The table below lists the density of states near the Fermi level and work function of 16 films with (100) faces, all calculated with PBE in VASP 6.6.1. Before these calculations, the structures were relaxed using a different method, PBEsol.

```
crystal          crystal structure                     film  DOS within 0.2 eV of the Fermi level (states/eV per atom)  work function (eV)
CeIr2P2(100)                P4/nmm                    4.1 Å                                                      1.296               4.252
Al6Ag(100)                    C2/m                   13.0 Å                                                      0.434               4.305
Hf2Si3Ge(100)                   C2                    4.4 Å                                                      0.571               4.107
MnFeGe2(100)                  P2_1                   13.9 Å                                                      0.693               4.205
TaNb(100)                     Cmmm                    8.2 Å                                                      0.898               3.629
Zr2Si(100)                  I4/mcm                   13.1 Å                                                      0.730               2.833
NbMo(100)                     P2/m                    6.5 Å                                                      1.162               3.748
TaNbAsP(100)                  Imm2                   10.1 Å                                                      0.488               4.676
ZrTi2TaSi4(100)                  –  10 Å, Ta at the surface                                                      0.496               4.072
VS2(100)                    rutile                    8.5 Å                                                      0.937               5.663
Ni2SiGe(100)                Pmn2_1                    5.1 Å                                                      0.441               4.532
WSiO4(100)                    Cmmm                    9.5 Å                                                      0.115               5.340
TlFeNiS2(100)                I-4m2                    3.7 Å                                                      0.703               4.631
Mg2Al10Cd3(100)                  –   7 Å, Mg at the surface                                                      0.421               3.638
Al6Cu(100)                    C2/m                   16.8 Å                                                      0.411               4.185
PdSe2(100)                    Pa-3                   12.4 Å                                                      0.465               4.824
```

- In this table there is no clear relationship between the density of states near the Fermi level and the work function.
- The density of states near the Fermi level ranges from 0.115 states/eV per atom for WSiO4(100) up to 1.296 states/eV per atom for CeIr2P2(100).
- The mean density of states near the Fermi level is 0.422 states/eV per atom for the 3 crystals that contain aluminium and 0.692 states/eV per atom for all the others.